This table holds calculated values of change in volume per atom, substitution energy and distance to the site's neighbours for 9 lanthanum-doped crystals that contain oxygen. The calculations used MACE-MPA-0 and were run in MACE.

```
crystal    crystal structure                                                               defect  change in volume (%)  substitution energy (eV)  mean distance to neighbours (Å)
Sr2HfRuO6               C2/m                                           La-doped, cell of 40 atoms                 0.042                     -1.49                             2.82
Sr2TiNbO6               I4/m                                           La-doped, cell of 30 atoms                -0.066                     -0.21                             2.81
Sr4As2O               I4/mmm                                           La-doped, cell of 35 atoms                -0.246                      0.06                             2.77
Y3TaO7                  Cmcm                                           La-doped, cell of 44 atoms                 1.006                     -0.32                             2.56
ScIn3O6                   R3                                           La-doped, cell of 30 atoms                 2.646                     -4.20                             2.42
ZrO2                I4_1/amd                                           La-doped, cell of 54 atoms                 2.239                      1.28                             2.35
HfO2                P4_2/nmc  La-doped, +0.5% biaxial strain in the (001) plane, cell of 24 atoms                 3.791                      2.89                             2.35
MgZn2O3                   Cm                                           La-doped, cell of 36 atoms                 4.595                     -0.17                             2.28
Zn2CdO3                 P3m1                                           La-doped, cell of 24 atoms                 2.680                     -4.28                             2.27
```

In these data, the substitution energy does not follow the distance to the site's neighbours in any clear way. Of all entries, La-doped HfO2 has the highest substitution energy, 2.89 eV, and La-doped Zn2CdO3 the lowest, -4.28 eV. For La-doped MgZn2O3 the distance to the site's neighbours is 2.28 Å and the substitution energy -0.17 eV. For La-doped Zn2CdO3 the values are 2.27 Å and -4.28 eV, close in the first and clearly different in the second. Energies below refer to neutral defects, with atoms added or removed by exchange with the pure elements.